This screening covers 11 crystals of space group P-6m2. For each crystal, the bulk modulus, band gap and maximum zone-centre phonon frequency without LO shift were computed at the PBE level using Quantum ESPRESSO 7.5.

| crystal | bulk modulus (GPa) | band gap (eV) | max. phonon at Γ, no LO shift (cm⁻¹) |
|---|---|---|---|
| V2SiS2N2 | 184.58 | 0.00 | 888 |
| Sc2TaNbN4 | 263.98 | 0.00 | 673 |
| Nb3CN2 | 296.67 | 0.00 | 654 |
| LiInO2 | 114.19 | 0.48 | 600 |
| ZrMoN2 | 276.38 | 0.00 | 524 |
| ScV2BrN2 | 147.18 | 0.00 | 508 |
| KPb2PCl2 | 30.33 | 0.43 | 226 |
| RbPb2PBr2 | 27.47 | 0.29 | 201 |
| Rb3BrCl2 | 13.16 | 4.23 | 149 |
| Cs3BrCl2 | 11.35 | 4.37 | 137 |
| Sr2AgAuBi2 | 37.45 | 0.00 | 125 |

The bulk modulus of Nb3CN2 is the highest in this set, at 296.67 GPa. At the other end, Cs3BrCl2 has a bulk modulus of 11.35 GPa. In this table, the bulk modulus mostly falls as the band gap rises. A few crystals may depart from this.

The trend does not hold for LiInO2 and RbPb2PBr2. LiInO2 has a larger band gap than RbPb2PBr2 (0.48 eV and 0.29 eV). Its bulk modulus of 114.19 GPa is still higher than the 27.47 GPa of RbPb2PBr2. Averaged over the 5 crystals that contain nitrogen, the bulk modulus is 233.76 GPa. Averaged over the rest, it is 38.99 GPa. With PBE, calculated band gaps tend to come out smaller than measured band gaps.